The following table reports calculated maximum atomic spin moments for 11 crystals of space group P4mm, obtained with r2SCAN in GPAW. All calculations were performed on structures that had previously been relaxed with PBE. Unlike the other columns, the mean atomic mass does not result from the calculations and is obtained from the formula alone.

```
crystal        mean atomic mass (u)  max. spin moment of an atom (μB)
MnAlInNi                       63.9                             3.262
BaV2C2                         52.6                             0.520
Ti2Al2Ni2CuRu                  54.0                             0.357
TiCoRuW                        97.9                             1.498
TiNbCoRu                       75.2                             1.621
CeYCu4Si2Ge2                   68.5                             0.501
MnZnAlCu                       52.7                             3.058
TiTaCoRu                       97.2                             1.609
CrFe2Ni                        55.6                             2.822
Ce2AlCo2As                     83.3                             1.097
MnCo2Pt                        92.0                             3.561
```

Across the crystals listed, the mean atomic mass gives no reliable indication of the maximum atomic spin moment. Although the mean atomic mass is almost identical for BaV2C2 (52.6 u) and MnZnAlCu (52.7 u), the maximum atomic spin moment differs markedly, at 0.520 μB and 3.058 μB, respectively.